# Crystals of three elements compared by minimum direct gaps

The table lists the minimum direct gaps of 10 crystals of three elements, calculated with LDA in Elk. Before these calculations, the structures had been relaxed with a different method, r2SCAN. Unlike the calculated properties, the mean atomic mass requires nothing beyond the formula.

| crystal | structure | mean atomic mass (u) | minimum direct gap (eV) |
|---|---|---|---|
| Al2GaP3 | I-4m2 | 36.1 | 1.695 |
| Tl3BiSe3 | R3m | 151.3 | 0.926 |
| LuNbO4 | P-4m2 | 55.3 | 1.958 |
| Al3InN4 | Pm-3m | 31.5 | 3.173 |
| B2PN | P3m1 | 16.7 | 1.097 |
| ScIn3N4 | P-43m | 55.7 | 1.122 |
| GaAlN2 | P3m1 | 31.2 | 2.898 |
| AlAgSe2 | I-42d | 73.2 | 0.997 |
| Ga4AsP3 | P-43m | 55.8 | 1.130 |
| AlCuF4 | P-43m | 27.8 | 0.568 |

Sorted by minimum direct gap, the crystals show no systematic order in mean atomic mass. Among the 4 crystals that contain nitrogen, the minimum direct gap averages 2.073 eV, and among the others it averages 1.212 eV. The minimum direct gap ranges from 0.568 eV for AlCuF4 to 3.173 eV for Al3InN4.